Using Quantum ESPRESSO 7.5 at the LDA level, I obtained the maximum atomic spin moment and maximum gap near the Fermi level for 12 point defects in crystals that contain germanium, as tabulated below. The geometries come from an earlier relaxation with r2SCAN, not from the method used for the properties.

```
crystal	crystal structure	defect	max. spin moment of an atom (μB)	max. gap near the Fermi level (eV)
Zr3GeO8	I-42m	Zr vacancy (4-fold site), cell of 23 atoms	0.66	3.46
K2GeF6	P-3m1	F interstitial, cell of 28 atoms	0.59	4.25
SiGe2SnO8	P2	Ge vacancy (site 2 of 2), cell of 23 atoms	0.51	1.85
Hf2SiGeO8	I-4	Ta-doped, cell of 24 atoms	0.43	3.50
ZrGeO4	I4_1/a	Ta-doped, cell of 24 atoms	0.38	3.47
Mg14Ge5O24	Pbam	Mg vacancy (site 6 of 6), cell of 85 atoms	0.36	3.34
SiGe5N8	I-4	In-doped, cell of 28 atoms	0.29	1.69
Mg4SiGeO8	P3m1	Mg vacancy (site 2 of 2), cell of 27 atoms	0.28	3.72
Si3Ge3N8	Imm2	B-doped, cell of 28 atoms	0.14	1.54
SiGeN2O	Cc	16.7% Ga	0.12	3.54
ZrHfGe2O8	I-4	25% Ga	0.10	3.97
SiGeO4	Cmmm	Ge vacancy, cell of 23 atoms	0.01	3.61
```

No consistent trend links the maximum atomic spin moment to the maximum gap near the Fermi level among these crystals.